With the unnamed code, the shear modulus and Poisson's ratio were computed at the r2SCAN+D3(BJ) level for 12 crystals that contain nitrogen, which are collected in the following table. The column for the mean atomic mass is derived from the chemical formula of each crystal.

| crystal | shear modulus (GPa) | mean atomic mass (u) | Poisson's ratio |
|---|---|---|---|
| TiNbCN (P4/mmm) | 214 | 41.7 | 0.2182 |
| GaAlN2 (R-3m) | 197 | 31.2 | 0.2044 |
| Sc2AlN3 (Immm) | 169 | 26.5 | 0.2048 |
| Sc4CN3 (Pm-3m) | 146 | 29.2 | 0.2095 |
| Sc2GaN3 (Immm) | 138 | 33.6 | 0.2411 |
| Sc2CN (P4/mmm) | 120 | 29.0 | 0.2372 |
| Al3Ga2InN6 (P31m) | 108 | 34.9 | 0.2679 |
| Sc4C3N (Pm-3m) | 94 | 28.7 | 0.2718 |
| MgGeN2 (P3m1) | 80 | 31.2 | 0.2727 |
| Sr6GaN5 (P6_3/mcm) | 32 | 55.5 | 0.2972 |
| CuH12C4Br2N20 (P4nc) | 5 | 14.5 | 0.3693 |
| HgH4C3I2N (P-1) | 4 | 46.2 | 0.2981 |

In general, a higher shear modulus goes with a lower Poisson's ratio in this table, although the relation does not hold for every pair. One deviation is found for TiNbCN and Sc2AlN3. The shear modulus is 214 GPa for TiNbCN and 169 GPa for Sc2AlN3, while the Poisson's ratio is 0.2182 and 0.2048, so the Poisson's ratio of TiNbCN is higher despite its higher shear modulus.